For 8 crystals that contain hydrogen, effective hole mass, mean nearest-neighbour distance and density were calculated with r2SCAN+D3(BJ) using VASP and are tabulated below.

| crystal | hole mass (mₑ) | mean nearest-neighbour distance (Å) | density (g/cm³) |
|---|---|---|---|
| HO (P4_12_12) | 5.4 | 1.00 | 1.95 |
| LiHO (P4/nmm) | 1.8 | 1.29 | 1.62 |
| CuH4C5SN3 (P2_1) | 1.6 | 1.23 | 2.15 |
| Mg3H4O5 (P-3m1) | 1.3 | 1.33 | 2.71 |
| TeH4CN2 (P2_12_12) | 0.9 | 1.19 | 2.60 |
| AuHO (Aem2) | 0.4 | 1.34 | 9.59 |
| SrCaH4 (P4/mmm) | 0.3 | 2.40 | 2.47 |
| SrPbH4 (P4/nmm) | 0.3 | 2.21 | 5.67 |

- AuHO has the highest density (9.59 g/cm³), LiHO the lowest density (1.62 g/cm³).
- In most cases a crystal with a higher density has a smaller effective hole mass.
- Compared with SrCaH4, Mg3H4O5 has the higher density (2.71 g/cm³ against 2.47 g/cm³), yet its effective hole mass of 1.3 mₑ is larger than the 0.3 mₑ of SrCaH4.